Crystals of space group Pmmm: net spin moment per atom and density of states near the Fermi level

The following table gives the net spin moment per atom and density of states near the Fermi level for 19 crystals of space group Pmmm. The values are results of r2SCAN calculations run in VASP 6.6.1. Structural relaxation had been performed separately, with PBE, before the values reported here were computed.

```
crystal      net moment per atom (μB)  DOS within 0.2 eV of the Fermi level (states/eV per atom)
Ni5Pt                            0.70                                                       1.24
Ni3Cu                            0.46                                                       1.07
CoRu7                            0.27                                                       1.06
CoNiPt2                          0.94                                                       0.96
MnCo3                            2.15                                                       0.72
Ga2Fe3Ag3                        1.02                                                       0.67
Mn2HgGe                          1.79                                                       0.67
FeNiAuPt                         1.13                                                       0.65
BaSrCoNiO5                       0.50                                                       0.64
Fe3Ni3Si2                        1.00                                                       0.63
FeNiPdPt                         1.26                                                       0.63
Mn2HgSn                          1.96                                                       0.61
MnNiPdPt                         1.35                                                       0.59
LiFeNiPt                         1.03                                                       0.56
MnCoNiPd                         1.68                                                       0.53
Mn2Fe2Ni3Pd                      2.03                                                       0.53
Mn2Al4NiAg                       0.70                                                       0.45
MgMn2Al4Ni                       0.72                                                       0.41
Mn2ZnAl4Ni                       0.70                                                       0.38
```

Comparing the columns for density of states near the Fermi level and net spin moment per atom reveals no consistent trend. The 9 crystals that contain manganese have a mean net spin moment per atom of 1.45 μB, compared with 0.83 μB for the remaining ones. The crystals MnCo3 and CoRu7 mark the two ends of the range in net spin moment per atom, with 2.15 μB and 0.27 μB, respectively.